For 7 point defects in crystals that contain oxygen, I calculated the maximum atomic spin moment and maximum gap near the Fermi level with PBEsol in FLEUR. The results are in the table below. The crystal structures had been relaxed beforehand with r2SCAN.

| crystal | crystal structure | defect | max. spin moment of an atom (μB) | max. gap near the Fermi level (eV) |
|---|---|---|---|---|
| K2O | antifluorite | N-doped, cell of 24 atoms | 0.84 | 0.98 |
| Li2O | R-3m | 12.5% N, +2% biaxial strain in the (111) plane | 0.62 | 3.55 |
| Ba2ZrSnO6 | P4/mmm | 16.7% N | 0.60 | 2.25 |
| Tl2O | – | 25% N, sheet | 0.56 | 0.21 |
| Zr3TiO8 | P-43m | 12.5% N | 0.38 | 2.67 |
| LaOF | R-3m | Cu interstitial, cell of 25 atoms | 0.33 | 1.83 |
| Y2O3 | Ia-3 | Pb-doped, cell of 40 atoms | 0.21 | 2.76 |

In this table, the maximum gap near the Fermi level and the maximum atomic spin moment do not appear to be related in any clear way.